Calculated values (PET-OMat-S, UPET) of the outward shift of the neighbours and maximum shift of a host atom for 13 point defects in crystals that contain phosphorus follow.

```
crystal     crystal structure                                                                     defect  mean outward shift of neighbours (Å)  max. shift of a host atom (Å)
In5Sb2AsP2                R3m                        In vacancy (next to 1 P and 3 Sb), cell of 29 atoms                                -0.541                           0.65
B2PN                     P3m1                                                N vacancy, cell of 35 atoms                                -0.399                           1.77
Mn2AsPS6                    –                           S vacancy (next to 1 P), sheet, cell of 29 atoms                                -0.358                           0.37
Ge2PBr                      –                                        Br vacancy, sheet, cell of 31 atoms                                -0.350                           0.56
BP                zinc blende                                          B-on-P antisite, cell of 54 atoms                                -0.157                           0.16
Ga4As3P                   R3m                                                P vacancy, cell of 31 atoms                                -0.123                           0.54
LiFeP                  P4/nmm                                        Fe-on-Li antisite, cell of 24 atoms                                -0.024                           0.10
AlGa2As2P                Imm2                                        Al-on-Ga antisite, cell of 30 atoms                                -0.008                           0.01
Hf2Si2PI                 P4mm                                               Si vacancy, cell of 23 atoms                                -0.002                           0.12
AlP                      Imm2  P-on-Al antisite, −1% biaxial strain in the (110) plane, cell of 32 atoms                                 0.002                           0.05
GaAlP2                    R3m                                         P-on-Al antisite, cell of 28 atoms                                 0.024                           0.04
Ga5SbAs2P2                R3m                          As-on-Ga antisite (next to 4 P), cell of 30 atoms                                 0.117                           0.17
Ni2AsP                   C2/m                                         As-on-P antisite, cell of 32 atoms                                 0.121                           0.15
```

The largest maximum shift of a host atom in the table belongs to the N vacancy in B2PN (1.77 Å), the smallest to the Al-on-Ga antisite in AlGa2As2P (0.01 Å). As a rule, a larger outward shift of the neighbours goes with a smaller maximum shift of a host atom, though not in every case. Compare the As-on-P antisite in Ni2AsP with the Al-on-Ga antisite in AlGa2As2P: outward shift of the neighbours 0.121 Å against -0.008 Å, maximum shift of a host atom 0.15 Å against 0.01 Å. The outward shift of the neighbours of the As-on-P antisite in Ni2AsP is larger, yet its maximum shift of a host atom is larger. Mean maximum shift of a host atom: 0.03 Å for the 3 crystals that contain aluminium, 0.46 Å for the rest.